**Overview of the calculated densities of states near the Fermi level of crystals of space group C2**

The table reports densities of states near the Fermi level for 11 crystals of space group C2. These values were not measured but calculated, with r2SCAN in GPAW 26.7.0. No calculation is required for the mean atomic mass, which is determined by the formula.

\begin{tabular}{lrr}
\hline
crystal & mean atomic mass (u) & DOS within 0.2 eV of the Fermi level (states/eV per atom) \\
\hline
TiTa2Si3Ge3 & 79.10 & 0.24 \\
TiNbSi2Ge2 & 57.03 & 0.27 \\
TiTaSi2Ge2 & 71.71 & 0.28 \\
ZrHf5O2 & 126.96 & 0.29 \\
Zr2Si3Ge & 56.56 & 0.31 \\
Ta3Si5Ge & 83.99 & 0.31 \\
TiVSi2Ge2 & 50.04 & 0.34 \\
W3Mo5 & 128.91 & 0.52 \\
Ti5NbC2N2 & 38.43 & 0.58 \\
ZrHf5N2 & 126.46 & 0.64 \\
RhRu & 101.99 & 0.94 \\
\hline
\end{tabular}

Values of the density of states near the Fermi level range from 0.24 states/eV per atom for TiTa2Si3Ge3 to 0.94 states/eV per atom for RhRu. The density of states near the Fermi level and the mean atomic mass do not appear to be related in any systematic way here.